### Debye temperature, longitudinal speed of sound and mean nearest-neighbour distance of crystals that contain calcium

The table lists Debye temperature, longitudinal speed of sound and mean nearest-neighbour distance for 12 crystals that contain calcium. All values were calculated with PET-MAD-S 1.6 in UPET.

```
crystal,structure,elastic Debye temperature (K),longitudinal speed of sound (km/s),mean nearest-neighbour distance (Å)
Sr3CaMg8,P3m1,289.4,4.65,3.369
Ca4TeSe3,Pm-3m,315.5,4.84,3.031
CaSnSe2,P4/mmm,270.3,4.32,2.993
CaY4CdSe8,F-43m,192.8,3.96,2.772
CaZnSnSe4,Aem2,202.9,3.30,2.546
CaCdPF,P4/nmm,279.4,4.48,2.526
Ca12As3PN4,Pm,442.8,6.22,2.519
Ca4Cl5F3,Pm,268.3,4.21,2.510
Ca12AsP3N4,Pm,464.5,6.55,2.508
CaHgF4,P4/nmm,306.2,4.59,2.375
CaTiO3,cubic perovskite,786.2,9.26,2.085
CaLiInF6,P-31c,381.7,5.10,2.062
```

For the Debye temperature, CaY4CdSe8 marks the low end of the table and CaTiO3 the high end. The longitudinal speed of sound and the Debye temperature tend to rise together.

The tendency does not hold for Sr3CaMg8 and CaHgF4. Sr3CaMg8 has a higher longitudinal speed of sound (4.65 km/s vs. 4.59 km/s). Its Debye temperature is nonetheless lower (289.4 K vs. 306.2 K). Averaged over the 4 crystals that contain selenium, the Debye temperature is 245.4 K. The remaining crystals give 402.3 K. Some of these crystals exist only on paper. Calculations like these cannot show which of them can be made.